For 10 point defects in crystals that contain gallium, the maximum shift of a host atom, outward shift of the neighbours and defect formation energy were calculated with MACE-MPA-0 using MACE 0.3.16. The values are given below.

| crystal | crystal structure | defect | max. shift of a host atom (Å) | mean outward shift of neighbours (Å) | defect formation energy (eV) |
|---|---|---|---|---|---|
| Nb4GaSe8 | F-43m | Ga-on-Nb antisite, cell of 26 atoms | 0.154 | 0.024 | 1.305 |
| Ga2InAu2 | P6_3/mmc | Au-on-In antisite, cell of 30 atoms | 0.057 | 0.002 | 0.550 |
| ScGa2InO6 | P-3m1 | Sc-on-Ga antisite, cell of 30 atoms | 0.098 | 0.084 | -3.773 |
| Al2GaP3 | P3m1 | Al-on-P antisite (next to 4 Al), cell of 24 atoms | 0.123 | 0.119 | 3.053 |
| Al3GaO6 | R-3 | O vacancy, cell of 39 atoms | 0.684 | -0.034 | 6.387 |
| AlGaIn2P4 | P-42m | In-on-Ga antisite, cell of 32 atoms | 0.136 | 0.135 | 0.366 |
| Al2Ga2Sb2AsP | Pm | Al vacancy (next to 1 As and 3 Sb), cell of 31 atoms | 0.480 | -0.381 | 1.396 |
| Al4GaAs5 | R3m | As vacancy (site 2 of 5), cell of 29 atoms | 0.587 | -0.368 | 3.210 |
| ZnGa4HgS8 | C2 | S vacancy (site 1 of 4), cell of 27 atoms | 0.560 | -0.088 | 2.703 |
| LiGaSe2 | R3m | Ga vacancy, cell of 27 atoms | 1.187 | -0.269 | 2.946 |

Of all entries, the O vacancy in Al3GaO6 has the highest defect formation energy, at 6.387 eV, while the Sc-on-Ga antisite in ScGa2InO6 has the lowest defect formation energy, at -3.773 eV. On the whole, defect formation energy increases along with maximum shift of a host atom: where the maximum shift of a host atom is larger, the defect formation energy is usually higher too. An exception is found for the Al vacancy in Al2Ga2Sb2AsP and the Al-on-P antisite in Al2GaP3: the Al vacancy in Al2Ga2Sb2AsP has the larger maximum shift of a host atom of the two (0.480 Å against 0.123 Å), yet its defect formation energy is lower (1.396 eV against 3.053 eV). This is also observed for the Ga vacancy in LiGaSe2 and the As vacancy in Al4GaAs5. Here, the Ga vacancy in LiGaSe2 is found to have the larger maximum shift of a host atom of the two (1.187 Å, against 0.587 Å for the As vacancy in Al4GaAs5), but a defect formation energy of 2.946 eV, which is lower than the 3.210 eV of the As vacancy in Al4GaAs5.

All defects are taken as neutral, with energies given relative to the pure elements as the source and sink of atoms.